## Drude plasma energy and basal-plane product of resistivity and mean free path, crystals of space group P4/mmm

The Drude plasma energy and basal-plane product of resistivity and mean free path of 6 crystals of space group P4/mmm were calculated with RPBE, using VASP 6.6.1, and are given in the table. Mean atomic mass is not a calculated result. It follows from the formula.

| crystal | Drude plasma energy (eV) | mean atomic mass (u) | basal-plane product of resistivity and mean free path (×10⁻¹⁶ Ω m²) |
|---|---|---|---|
| AuPt | 6.53 | 196.03 | 7.533 |
| Al2RhIr | 4.41 | 87.27 | 19.301 |
| HfNbC2 | 5.95 | 73.85 | 11.017 |
| ZrHfC2 | 3.14 | 73.43 | 33.079 |
| HfTiC2 | 3.49 | 62.59 | 26.716 |
| TiAl | 4.75 | 37.42 | 8.406 |

On the whole, Drude plasma energy runs against basal-plane product of resistivity and mean free path: the larger the basal-plane product of resistivity and mean free path, the lower the Drude plasma energy, with exceptions. HfNbC2 and TiAl go against this: HfNbC2 has the larger basal-plane product of resistivity and mean free path (11.017 ×10⁻¹⁶ Ω m² against 8.406 ×10⁻¹⁶ Ω m²) but the higher Drude plasma energy (5.95 eV against 4.75 eV).